## Density and Young's modulus for a set of crystals of four elements

For 10 crystals of four elements, the table gives the density and Young's modulus as calculated with SevenNet-l3i5. The calculations were run in SevenNet 0.13.0.

| crystal | structure | density (g/cm³) | Young's modulus (GPa) |
|---|---|---|---|
| AlGaIn3As5 | Cm | 4.98 | 65.6 |
| MnCdTeSe | Cm | 5.07 | 31.7 |
| BaSrNb2O6 | Fm-3m | 6.00 | 194.1 |
| LaTiBiO6 | P312 | 6.15 | 114.0 |
| ZnHg5Te3Se3 | Cm | 7.16 | 31.0 |
| Cr6CoRuN2 | P4/mmm | 7.72 | 162.5 |
| Hf2SiGeO8 | I-4 | 7.93 | 238.5 |
| NbVCo3Cu3 | P-4m2 | 8.82 | 152.4 |
| Ta2WMoP4 | P3m1 | 10.36 | 263.1 |
| ZrTa2CN2 | Cm | 10.86 | 255.4 |

- ZrTa2CN2 has the highest density in the table, 10.86 g/cm³, and AlGaIn3As5 the lowest, 4.98 g/cm³.
- There is a general tendency for the density and the Young's modulus to rise together, though not in every case.
- Compare ZnHg5Te3Se3 and AlGaIn3As5: the density is higher for ZnHg5Te3Se3 (7.16 g/cm³, against 4.98 g/cm³), but the Young's modulus is lower (31.0 GPa, against 65.6 GPa).

Calculations of this kind don't show whether all of these crystals can be made, and some of them exist only on paper.